The mean nearest-neighbour distance, minimum direct gap and formation energy shown below were not measured but calculated, with LDA in CP2K 2026.2, for 7 crystals that contain aluminium. The mean atomic mass is listed only for comparison, since it can be found from the formula without any calculation.

| crystal | mean atomic mass (u) | mean nearest-neighbour distance (Å) | minimum direct gap (eV) | formation energy (eV/atom) |
|---|---|---|---|---|
| MgAlGa3CdSe8 (R3m) | 71.8 | 2.56 | 0.55 | -0.631 |
| Al2GaB3As6 (P3m1) | 50.5 | 2.18 | 0.20 | -0.001 |
| Al4Se3S (Cm) | 47.1 | 2.38 | 1.42 | -0.781 |
| AlGa4P5 (I-4m2) | 46.1 | 2.34 | 1.41 | -0.467 |
| Na2AlGaO4 (P-3m1) | 25.8 | 1.99 | 1.49 | -2.132 |
| Al3GaH12 (R-3m) | 10.2 | 1.71 | 2.95 | -0.083 |
| Al2GaInN4 (I-42m) | 36.8 | 1.93 | 2.09 | -1.100 |

If we sort the table by mean nearest-neighbour distance, MgAlGa3CdSe8 comes out on top with 2.56 Å, and Al3GaH12 sits at the bottom with 1.71 Å. The mean nearest-neighbour distance and the mean atomic mass generally go up together here: where the mean nearest-neighbour distance is larger, the mean atomic mass is usually higher too. The comparison of Al4Se3S with Al2GaB3As6 goes against the trend. Although Al4Se3S has the larger mean nearest-neighbour distance of the two, 2.38 Å rather than 2.18 Å, its mean atomic mass is lower: 47.1 u against 50.5 u. These results do not tell us whether all of the crystals can really be made. Some of them have so far appeared only in calculations.